### Computed band gaps for crystals that contain tin

Calculations with HSE06@PBE in GPAW were carried out for 11 crystals that contain tin. The resulting band gaps are summarized in the table. The geometries used here had been obtained beforehand by relaxation with PBE. It should be kept in mind that the mean atomic mass follows from the formula and is not a calculated result.

| crystal | structure | band gap (eV) | mean atomic mass (u) |
|---|---|---|---|
| Cs2SnI4Br2 | I4/mmm | 1.1 | 117 |
| Cs2Sn2I3Cl3 | P-4m2 | 1.3 | 99 |
| CsRbSn2Cl6 | P4/mmm | 1.5 | 67 |
| SiSnSe4 | Fmm2 | 1.8 | 77 |
| Zr2SnPbO6 | Pmm2 | 2.5 | 60 |
| WSnO5 | Pc | 2.5 | 55 |
| Na4SnS4 | P-42_1c | 3.0 | 38 |
| CsSn2Br5 | I4/mcm | 3.3 | 96 |
| Rb4SnO4 | P-1 | 3.7 | 58 |
| K4SnO4 | P-1 | 3.9 | 38 |
| Ca2SnO4 | Pbam | 4.3 | 38 |

Values of the band gap range from 1.1 eV for Cs2SnI4Br2 to 4.3 eV for Ca2SnO4. In most cases, the band gap is smaller where the mean atomic mass is higher. An exception to this tendency is provided by CsSn2Br5 and Zr2SnPbO6: CsSn2Br5 has the higher mean atomic mass of the two (96 u against 60 u), yet its band gap (3.3 eV) is larger than that of Zr2SnPbO6 (2.5 eV). The tendency is also broken by Rb4SnO4 and Na4SnS4. The mean atomic mass of Rb4SnO4 (58 u) is higher than that of Na4SnS4 (38 u), but the band gap of Rb4SnO4 (3.7 eV) is larger than the 3.0 eV reported for Na4SnS4. For the remaining crystals the mean band gap is 2.0 eV, whereas for the 5 crystals that contain oxygen it is 3.4 eV.